This brief covers 11 crystals of space group I4/mmm that contain oxygen. Their maximum zone-centre phonon frequency without LO shift, minimum optical phonon frequency and mean nearest-neighbour distance were calculated with SevenNet-0, run in SevenNet.

| crystal | max. phonon at Γ, no LO shift (cm⁻¹) | min. optical phonon at Γ (cm⁻¹) | mean nearest-neighbour distance (Å) |
|---|---|---|---|
| Bi2SeO2 | 395.7 | 22 | 2.54 |
| Ba4CdO5 | 482.0 | −162 | 2.49 |
| Na5In3O4 | 379.0 | −90 | 2.30 |
| Ba3Ru2O7 | 506.4 | 61 | 2.23 |
| Ga2SeO2 | 570.0 | −131 | 2.22 |
| Mg2ScPO2 | 453.6 | −40 | 2.19 |
| Ba3V2O7 | 574.2 | 46 | 2.17 |
| Hf2GeO6 | 653.7 | −197 | 2.16 |
| Nd2ZnO4 | 680.6 | −130 | 2.13 |
| Sr2TiO4 | 543.4 | 100 | 2.13 |
| Li3SbO4 | 648.5 | −132 | 2.03 |

- The maximum zone-centre phonon frequency without LO shift of Nd2ZnO4 is the highest in the table, at 680.6 cm⁻¹, and that of Na5In3O4 the lowest, at 379.0 cm⁻¹.
- Where the mean nearest-neighbour distance is larger, the maximum zone-centre phonon frequency without LO shift is mostly lower.
- For Ba3Ru2O7 and Mg2ScPO2 the order is different: Ba3Ru2O7 has the larger mean nearest-neighbour distance (2.23 Å versus 2.19 Å), while its maximum zone-centre phonon frequency without LO shift (506.4 cm⁻¹) is higher than that of Mg2ScPO2 (453.6 cm⁻¹).

Phonon frequencies listed as negative are imaginary. Where they occur, the structure is not stable in this form.